### The mean nearest-neighbour distance, density and band gap of crystals of space group P-3m1 from calculations

Below, the table shows the mean nearest-neighbour distance, density and band gap of 9 crystals of space group P-3m1, as we calculate them with r2SCAN+D3(BJ) in VASP. The mean atomic mass does not come from the calculations. It follows directly from the chemical formula.

| crystal | mean atomic mass (u) | mean nearest-neighbour distance (Å) | density (g/cm³) | band gap (eV) |
|---|---|---|---|---|
| TiN2O6F2 | 19.08 | 1.4032 | 2.9 | 1.67 |
| TiP2O6F2 | 22.16 | 1.5498 | 3.0 | 2.82 |
| TiAs2O6F2 | 30.15 | 1.6926 | 3.7 | 2.91 |
| TiSeS | 52.97 | 2.4815 | 4.3 | 0.00 |
| WMoSe4 | 99.28 | 2.5283 | 8.0 | 0.98 |
| Al7InAs8 | 56.44 | 2.6034 | 5.1 | 0.00 |
| ZrHf2TiSe8 | 93.99 | 2.6428 | 6.4 | 0.31 |
| ZrHf4Se10 | 106.33 | 2.6676 | 7.0 | 0.69 |
| Bi2Se | 165.64 | 3.0022 | 8.9 | 0.00 |

At 3.0022 Å, the mean nearest-neighbour distance of Bi2Se is the largest mean nearest-neighbour distance in the table. The smallest mean nearest-neighbour distance belongs to TiN2O6F2, with 1.4032 Å. Most crystals follow one pattern here: the larger the mean nearest-neighbour distance, the higher the mean atomic mass. The trend breaks for Al7InAs8 and WMoSe4. Although the mean nearest-neighbour distance of Al7InAs8 is larger (2.6034 Å, compared with 2.5283 Å for WMoSe4), the mean atomic mass of Al7InAs8 is lower (56.44 u, compared with 99.28 u).